# A table of crystals that contain lanthanum with elastic constant C13 and longitudinal speed of sound

So we have 7 crystals that contain lanthanum. For each, the table shows the elastic constant C13 and longitudinal speed of sound, calculated with MACE-MPA-0. The code was MACE 0.3.16.

```
crystal     structure  C13 (GPa)  longitudinal speed of sound (km/s)
LiLa2ZnTl2      P-6m2      23.35                               2.921
La3Al2RuO9     P4/mmm     135.20                               6.805
LaAl6          P4/nbm      53.79                               5.545
LaLuBiAs          R3m      44.97                               3.554
NaLaPb2O6      P4/mmm      75.64                               5.060
CsLaHf2O6      P4/mmm     103.09                               5.895
LaMgNO         P4/mmm      57.13                               5.776
```

Now compare the elastic constant C13 with the longitudinal speed of sound. A higher elastic constant C13 mostly comes with a higher longitudinal speed of sound. The trend isn't perfect. Compare NaLaPb2O6 with LaAl6. Elastic constant C13: 75.64 GPa and 53.79 GPa. Longitudinal speed of sound: 5.060 km/s and 5.545 km/s. So NaLaPb2O6 has the higher elastic constant C13, but its longitudinal speed of sound is lower. The elastic constant C13 runs from 23.35 GPa for LiLa2ZnTl2 up to 135.20 GPa for La3Al2RuO9.